## Effective electron mass and elastic constant C44 computed for crystals of three elements

9 crystals of three elements were calculated with r2SCAN+rVV10 in the unnamed code. The table gives their effective electron mass and elastic constant C44.

```
crystal   structure  electron mass (mₑ)  C44 (GPa)
Mo3Te5Se         R3                2.04      11.33
BaSnO2         P4mm                0.98      45.86
Lu2Zr2O7      Fd-3m                0.59      88.48
Pb3I5Br        P3m1                0.48       6.07
WMoTe4        P-6m2                0.48      18.65
Sn3I5Br        P3m1                0.46       6.09
CaPb3I8       P-3m1                0.44       6.27
Ga2In3P5      I-4m2                0.11      52.85
As2Te2Se       R-3m                0.10      15.76
```

Elastic constant C44 and effective electron mass look unrelated across these entries. For the remaining entries the mean elastic constant C44 is 38.82 GPa, against 6.14 GPa for the 3 that contain iodine.